Table of calculated minimum direct gaps: crystals that contain zinc

The table lists the minimum direct gaps of 10 crystals that contain zinc, calculated with HSE06@PBE in GPAW. A relaxation with r2SCAN precedes these calculations and supplies the crystal structures. The formula alone fixes the mean atomic mass, so this column is not a calculated result.

```
crystal            minimum direct gap (eV)  mean atomic mass (u)
ZnGeO3 (Pnma)                        3.842                    37
MgZn4CdO6 (P2/m)                     2.706                    41
MgZn2CdO4 (P3m1)                     1.975                    41
ZnS (zinc blende)                    3.306                    49
Zn4TeSe2S (I-42m)                    2.284                    72
Zn3TeSe2 (P6_3mc)                    1.385                    80
Zn3Te2S (Cmc2_1)                     2.412                    81
ZnSb (Pbca)                          0.797                    94
Zn2Cd3HgSe6 (Cm)                     1.166                    95
Zn5SnTe6 (P3m1)                      1.499                   101
```

- Crystals with a higher mean atomic mass mostly have a smaller minimum direct gap.
- Zn3Te2S departs from this tendency: its mean atomic mass is higher than that of MgZn2CdO4 (81 u against 41 u), yet its minimum direct gap is larger (2.412 eV against 1.975 eV).
- Likewise, Zn5SnTe6 reaches a higher mean atomic mass than ZnSb, 101 u compared with 94 u, while its minimum direct gap is larger, with 1.499 eV for Zn5SnTe6 and 0.797 eV for ZnSb.
- For the 3 crystals that contain oxygen, the mean minimum direct gap comes to 2.841 eV. The remaining crystals average 1.836 eV.